For 10 crystals that contain silicon I computed the band gaps using PBE0@PBE as implemented in GPAW 26.7.0. The values are collected below. The crystal structures were relaxed beforehand with PBEsol, not with the method used here. The mean atomic mass is determined by the formula and is not a computed result.

```
crystal           band gap (eV)  mean atomic mass (u)
Si2SnC3 (I-4m2)            2.56                    35
SiGeN2O (Cc)               6.16                    29
SiSn3O8 (P2)               4.17                    43
ZrSi3C4 (P3m1)             1.71                    28
Hf2SiN4 (Imma)             2.89                    63
SiGeSn2O8 (Cmmm)           4.02                    39
HfSiGe2O8 (Pm)             4.46                    40
ZrSiO4 (R-3m)              4.03                    31
Si3SnC4 (P-43m)            3.16                    31
SiGeO4 (F-43m)             6.98                    27
```

The largest band gap here belongs to SiGeO4, at 6.98 eV. At the other end is ZrSi3C4, with 1.71 eV. As far as I can tell, the mean atomic mass and the band gap vary independently in this table. For the 6 entries that contain oxygen, the mean band gap comes to 4.97 eV, compared with 2.58 eV for all others.